# The band gap and lattice parameter a of crystals of space group P-3m1

This table holds calculated band gap and lattice parameter a for 6 crystals of space group P-3m1. The method was PBE+D3(BJ), run in the unnamed plane-wave code.

<table>
<tr><th>crystal</th><th>band gap (eV)</th><th>a (Å)</th></tr>
<tr><td>BiTe</td><td>0.07</td><td>4.42</td></tr>
<tr><td>GeSb4Te7</td><td>0.08</td><td>4.26</td></tr>
<tr><td>PtTe2</td><td>0.00</td><td>4.05</td></tr>
<tr><td>TiS2</td><td>0.00</td><td>3.36</td></tr>
<tr><td>MgO2H2</td><td>4.51</td><td>3.16</td></tr>
<tr><td>W2C</td><td>0.00</td><td>3.04</td></tr>
</table>

Knowing the lattice parameter a of a crystal in this table says little about its band gap.